For 12 crystals of three elements, we calculated formation energy and maximum atomic spin moment with LDA in SIESTA. The results are in the table.

| crystal | formation energy (eV/atom) | max. spin moment of an atom (μB) |
|---|---|---|
| NbV3O8 (C222) | -2.927 | 1.2 |
| VPbO2 (R-3m) | -1.914 | 1.6 |
| Li6NiCl8 (Fm-3m) | -1.886 | 1.4 |
| CuSO4 (F-43m) | -1.095 | 0.5 |
| V4Co7Ge6 (Im-3m) | -0.273 | 0.8 |
| Mn6NiIr (P4/mmm) | -0.062 | 0.0 |
| NiPd2Pt2 (Cm) | -0.004 | 0.7 |
| Fe2CoNi (P2/m) | 0.037 | 1.9 |
| CoNiPt2 (P3m1) | 0.051 | 1.8 |
| FeNi2Pd (R3m) | 0.086 | 2.6 |
| Mn2ZnAu (P4/mmm) | 0.187 | 3.3 |
| FeOs2Sn (Heusler) | 0.500 | 2.8 |

The largest maximum atomic spin moment is found for Mn2ZnAu (3.3 μB), the smallest maximum atomic spin moment for Mn6NiIr (0.0 μB). Where the maximum atomic spin moment is larger, the formation energy is usually higher too. The trend fails for NbV3O8 and Mn6NiIr. NbV3O8 has the larger maximum atomic spin moment of the two, 1.2 μB against 0.0 μB. Still, its formation energy is lower, at -2.927 eV/atom against -0.062 eV/atom.